What you see in the table are the densities of states near the Fermi level of 8 crystals that contain nickel, calculated with r2SCAN+rVV10 using the unnamed code. These calculations use structures that were relaxed with a different method, r2SCAN. The column with the mean atomic mass needs no calculation at all. You can read it off the formula.

<table>
<tr><th>crystal</th><th>structure</th><th>DOS within 0.2 eV of the Fermi level (states/eV per atom)</th><th>mean atomic mass (u)</th></tr>
<tr><td>CoNi2Si6</td><td>Immm</td><td>0.126</td><td>38.3</td></tr>
<tr><td>Co2NiSi6</td><td>I4/mmm</td><td>0.226</td><td>38.3</td></tr>
<tr><td>NbAl5Ni2</td><td>I4/mmm</td><td>0.264</td><td>43.2</td></tr>
<tr><td>NiSi</td><td>P2_13</td><td>0.312</td><td>43.4</td></tr>
<tr><td>Ni3Sn3Bi</td><td>Cm</td><td>0.425</td><td>105.9</td></tr>
<tr><td>Ni3Au3Sn2</td><td>R-3m</td><td>0.448</td><td>125.6</td></tr>
<tr><td>Ni3Ag2Sn2</td><td>Cm</td><td>0.596</td><td>89.9</td></tr>
<tr><td>Ni4PdPt2</td><td>R3m</td><td>0.746</td><td>104.5</td></tr>
</table>

If you sort by density of states near the Fermi level, the mean atomic mass tends to climb along with it. It is a tendency, not a strict rule. One pair that breaks the pattern is Ni3Ag2Sn2 and Ni3Sn3Bi. The density of states near the Fermi level of Ni3Ag2Sn2 is 0.596 states/eV per atom and that of Ni3Sn3Bi is 0.425 states/eV per atom, yet the mean atomic mass of Ni3Ag2Sn2, 89.9 u, is lower than the 105.9 u of Ni3Sn3Bi. Ni4PdPt2 and Ni3Au3Sn2 break the pattern too. Ni4PdPt2 has the higher density of states near the Fermi level of the two (0.746 states/eV per atom against 0.448 states/eV per atom), but its mean atomic mass of 104.5 u is lower than the 125.6 u of Ni3Au3Sn2. A quick split helps here: the 3 crystals that contain silicon come to 0.221 states/eV per atom in mean density of states near the Fermi level, the others to 0.496 states/eV per atom. If you scan the density of states near the Fermi level column, the top value belongs to Ni4PdPt2 with 0.746 states/eV per atom and the bottom value to CoNi2Si6 with 0.126 states/eV per atom.